### Results for crystals of space group R-3m: formation energy, mean nearest-neighbour distance, Fermi velocity and density of states near the Fermi level

The table lists the formation energy, mean nearest-neighbour distance, Fermi velocity and density of states near the Fermi level of 6 crystals of space group R-3m, calculated with PBE+D3(BJ) in CP2K.

| crystal | formation energy (eV/atom) | mean nearest-neighbour distance (Å) | mean Fermi velocity (×10⁵ m/s) | DOS within 0.2 eV of the Fermi level (states/eV per atom) |
|---|---|---|---|---|
| BaCaO2 | -2.11 | 2.2614 | 1.62 | 0.344 |
| HgBiO2 | -0.60 | 2.3058 | 3.24 | 0.575 |
| Hg2PBr | -0.05 | 2.7953 | 6.41 | 0.323 |
| InAu | -0.11 | 2.8496 | 12.80 | 0.353 |
| Hg2AsBr | -0.11 | 2.8664 | 6.46 | 0.348 |
| NaIn | -0.07 | 3.3128 | 9.29 | 0.442 |

- NaIn had the largest mean nearest-neighbour distance, 3.3128 Å, and BaCaO2 the smallest, 2.2614 Å.
- As a tendency, crystals with a larger mean nearest-neighbour distance also showed a higher Fermi velocity.
- Hg2AsBr and InAu went against this. Hg2AsBr had the larger mean nearest-neighbour distance, 2.8664 Å against 2.8496 Å, but its Fermi velocity, 6.46 ×10⁵ m/s, was lower than the 12.80 ×10⁵ m/s of InAu.
- InAu and Hg2AsBr had nearly the same mean nearest-neighbour distance, 2.8496 Å and 2.8664 Å, but clearly different Fermi velocity: 12.80 ×10⁵ m/s against 6.46 ×10⁵ m/s.